Density of states near the Fermi level and lattice parameter a of crystals of space group P-6m2 that contain selenium, calculated values

I computed the density of states near the Fermi level and lattice parameter a for 11 crystals of space group P-6m2 that contain selenium with PBE+D3(BJ), using GPAW 26.7.0, and collect the results in the following table.

| crystal | DOS within 0.2 eV of the Fermi level (states/eV per atom) | a (Å) |
|---|---|---|
| YNbTe2Se2 | 0.840 | 3.56 |
| WSnSe4 | 0.287 | 3.50 |
| NbTeSe | 1.067 | 3.49 |
| NbBiSe4 | 0.842 | 3.57 |
| TiMoTe2Se2 | 0.516 | 3.40 |
| VTeSe | 0.651 | 3.40 |
| TiWSe4 | 0.236 | 3.35 |
| ScTaTe2Se2 | 0.888 | 3.74 |
| TiMoSe4 | 0.228 | 3.35 |
| ScPTe2Se2 | 0.648 | 3.68 |
| NbMoSe4 | 0.466 | 3.35 |

Crystals with a higher density of states near the Fermi level mostly have a larger lattice parameter a as well. I note an exception in NbTeSe and ScPTe2Se2: NbTeSe has the higher density of states near the Fermi level (1.067 states/eV per atom, against 0.648 states/eV per atom for ScPTe2Se2), while its lattice parameter a of 3.49 Å is smaller than the 3.68 Å of ScPTe2Se2.